Effective hole mass and electronic permittivity of crystals that contain aluminium

The table holds calculated effective hole mass and electronic permittivity. It covers 9 crystals that contain aluminium. The calculations used PBE+D3(BJ) in the unnamed plane-wave code.

| crystal | structure | hole mass (mₑ) | electronic relative permittivity |
|---|---|---|---|
| Al4TeSe2S | P3m1 | 0.31 | 7.06 |
| Al4Se3S | P3m1 | 0.47 | 6.54 |
| Li3AlGa2S6 | C2 | 0.49 | 5.50 |
| Al8Se5S3 | P3m1 | 0.50 | 6.51 |
| Al2GaBN4 | P-6m2 | 0.52 | 5.39 |
| Li3Al2GaS6 | C2 | 0.57 | 5.13 |
| AlS | P6_3mc | 0.62 | 6.00 |
| AlCl3 | C2/m | 1.60 | 3.10 |
| Al2O3 | R-3 | 2.10 | 3.15 |

The effective hole mass and the electronic permittivity tend to move in opposite directions. A larger effective hole mass usually comes with a lower electronic permittivity. Compare AlS and Al2GaBN4. The effective hole mass of AlS is larger: 0.62 mₑ against 0.52 mₑ. But its electronic permittivity is higher: 6.00 against 5.39. Al4TeSe2S has the highest electronic permittivity in the table, 7.06. AlCl3 has the lowest electronic permittivity, 3.10. For the 6 crystals that contain sulfur, the electronic permittivity averages 6.12. The remaining crystals average 3.88.